Films with (001) faces: mean nearest-neighbour distance and minimum direct gap

A table of 15 films with (001) faces is given below, with the mean nearest-neighbour distance and minimum direct gap of each. These quantities were computed with r2SCAN, and GPAW was used for the calculations.

```json
[
  {"crystal": "CaC2(001)", "crystal structure": "I4/mmm", "film": "15.8 Å", "mean nearest-neighbour distance (Å)": 1.6900, "minimum direct gap (eV)": 1.9},
  {"crystal": "BaO2(001)", "crystal structure": "I4/mmm", "film": "13.5 Å", "mean nearest-neighbour distance (Å)": 1.8874, "minimum direct gap (eV)": 2.7},
  {"crystal": "AlN(001)", "crystal structure": "–", "film": "8 Å, Al at the surface", "mean nearest-neighbour distance (Å)": 2.0093, "minimum direct gap (eV)": 3.8},
  {"crystal": "InAlN2(001)", "crystal structure": "–", "film": "8 Å, In at the surface", "mean nearest-neighbour distance (Å)": 2.0201, "minimum direct gap (eV)": 1.9},
  {"crystal": "MgO(001)", "crystal structure": "rock salt", "film": "6.3 Å", "mean nearest-neighbour distance (Å)": 2.0960, "minimum direct gap (eV)": 4.2},
  {"crystal": "AlGaS3(001)", "crystal structure": "C2/m", "film": "20.3 Å", "mean nearest-neighbour distance (Å)": 2.2805, "minimum direct gap (eV)": 1.9},
  {"crystal": "MgSe(001)", "crystal structure": "rock salt", "film": "8.2 Å", "mean nearest-neighbour distance (Å)": 2.6792, "minimum direct gap (eV)": 3.1},
  {"crystal": "LiBr(001)", "crystal structure": "rock salt", "film": "8.3 Å", "mean nearest-neighbour distance (Å)": 2.6831, "minimum direct gap (eV)": 5.8},
  {"crystal": "SnSe(001)", "crystal structure": "rock salt", "film": "6.0 Å", "mean nearest-neighbour distance (Å)": 2.6835, "minimum direct gap (eV)": 1.2},
  {"crystal": "PbSe(001)", "crystal structure": "rock salt", "film": "6.2 Å", "mean nearest-neighbour distance (Å)": 2.7891, "minimum direct gap (eV)": 1.7},
  {"crystal": "BaCl2(001)", "crystal structure": "Pnma", "film": "9.4 Å", "mean nearest-neighbour distance (Å)": 3.0680, "minimum direct gap (eV)": 6.0},
  {"crystal": "BaS(001)", "crystal structure": "rock salt", "film": "19.3 Å", "mean nearest-neighbour distance (Å)": 3.1777, "minimum direct gap (eV)": 2.4},
  {"crystal": "BaSe(001)", "crystal structure": "rock salt", "film": "16.7 Å", "mean nearest-neighbour distance (Å)": 3.2884, "minimum direct gap (eV)": 2.3},
  {"crystal": "SrTe(001)", "crystal structure": "rock salt", "film": "13.4 Å", "mean nearest-neighbour distance (Å)": 3.3179, "minimum direct gap (eV)": 2.3},
  {"crystal": "CsI(001)", "crystal structure": "–", "film": "12 Å, Cs at the surface", "mean nearest-neighbour distance (Å)": 3.8678, "minimum direct gap (eV)": 4.5}
]
```

From these values, no clear connection between mean nearest-neighbour distance and minimum direct gap can be drawn.